This table covers minimum optical phonon frequency, bulk modulus and shear modulus for 19 crystals that contain niobium. The numbers come from calculations. They were run in SevenNet with SevenNet-l3i5.

```json
[
  {"crystal": "Li2NbBiS6", "structure": "R-3", "min. optical phonon at Γ (cm⁻¹)": -69.3, "bulk modulus (GPa)": 21.7, "shear modulus (GPa)": 12.39},
  {"crystal": "TiNbAl5Co", "structure": "P4/mmm", "min. optical phonon at Γ (cm⁻¹)": -33.2, "bulk modulus (GPa)": 123.9, "shear modulus (GPa)": 30.77},
  {"crystal": "TaNb3Zn2Ge4Sb2", "structure": "I4mm", "min. optical phonon at Γ (cm⁻¹)": 40.2, "bulk modulus (GPa)": 135.3, "shear modulus (GPa)": 46.77},
  {"crystal": "Ba2CeNbO6", "structure": "P4/mmm", "min. optical phonon at Γ (cm⁻¹)": -113.1, "bulk modulus (GPa)": 123.3, "shear modulus (GPa)": 58.79},
  {"crystal": "Ta2Nb2CrN5", "structure": "C2/m", "min. optical phonon at Γ (cm⁻¹)": 35.9, "bulk modulus (GPa)": 223.9, "shear modulus (GPa)": 62.08},
  {"crystal": "ZrNb2Co7Mo3", "structure": "R3m", "min. optical phonon at Γ (cm⁻¹)": 81.8, "bulk modulus (GPa)": 226.8, "shear modulus (GPa)": 66.86},
  {"crystal": "NbRuO4", "structure": "Cmmm", "min. optical phonon at Γ (cm⁻¹)": 48.1, "bulk modulus (GPa)": 238.9, "shear modulus (GPa)": 71.15},
  {"crystal": "TiNbSi3Ge", "structure": "C2", "min. optical phonon at Γ (cm⁻¹)": 125.5, "bulk modulus (GPa)": 144.3, "shear modulus (GPa)": 74.10},
  {"crystal": "NbMoCN", "structure": "P4/mmm", "min. optical phonon at Γ (cm⁻¹)": -131.4, "bulk modulus (GPa)": 316.7, "shear modulus (GPa)": 76.70},
  {"crystal": "Hf3Nb3Al2C4", "structure": "P3m1", "min. optical phonon at Γ (cm⁻¹)": 36.8, "bulk modulus (GPa)": 174.6, "shear modulus (GPa)": 83.56},
  {"crystal": "Li2NbVO6", "structure": "P4/m", "min. optical phonon at Γ (cm⁻¹)": -424.4, "bulk modulus (GPa)": 141.7, "shear modulus (GPa)": 85.88},
  {"crystal": "NbWSi2Ge2", "structure": "C2/m", "min. optical phonon at Γ (cm⁻¹)": 123.5, "bulk modulus (GPa)": 181.7, "shear modulus (GPa)": 94.22},
  {"crystal": "Na2TaNbO6", "structure": "P4/m", "min. optical phonon at Γ (cm⁻¹)": -124.0, "bulk modulus (GPa)": 129.0, "shear modulus (GPa)": 97.41},
  {"crystal": "NbAlO4", "structure": "Cmmm", "min. optical phonon at Γ (cm⁻¹)": -90.6, "bulk modulus (GPa)": 203.1, "shear modulus (GPa)": 103.33},
  {"crystal": "TiNbN2", "structure": "P-6m2", "min. optical phonon at Γ (cm⁻¹)": 156.6, "bulk modulus (GPa)": 284.8, "shear modulus (GPa)": 121.30},
  {"crystal": "TaNbVC3", "structure": "I4mm", "min. optical phonon at Γ (cm⁻¹)": 108.4, "bulk modulus (GPa)": 338.9, "shear modulus (GPa)": 164.61},
  {"crystal": "HfNbC2", "structure": "Pmmn", "min. optical phonon at Γ (cm⁻¹)": 82.5, "bulk modulus (GPa)": 264.6, "shear modulus (GPa)": 166.60},
  {"crystal": "Hf5Nb3C8", "structure": "P4mm", "min. optical phonon at Γ (cm⁻¹)": 58.9, "bulk modulus (GPa)": 259.7, "shear modulus (GPa)": 169.08},
  {"crystal": "TiTa2NbC4", "structure": "Cm", "min. optical phonon at Γ (cm⁻¹)": 91.8, "bulk modulus (GPa)": 298.3, "shear modulus (GPa)": 173.60}
]
```

TaNbVC3 has the highest bulk modulus in the table, at 338.9 GPa. Li2NbBiS6 has the lowest, at 21.7 GPa. There is a trend here. Where the bulk modulus is higher, the shear modulus is mostly higher as well. Not every pair fits. Ta2Nb2CrN5 has the higher bulk modulus, 223.9 GPa compared with 129.0 GPa for Na2TaNbO6. Its shear modulus, 62.08 GPa, is lower than the 97.41 GPa of Na2TaNbO6. Split the table into two groups. The 6 crystals that contain carbon have a mean bulk modulus of 275.5 GPa. The rest average 167.6 GPa.

The table lists frequencies as negative numbers in some rows. By convention, a negative value marks an imaginary frequency. So the structure is not stable in this form. Some crystals in this list exist only on paper. Whether the others can all be made is not shown by these calculations.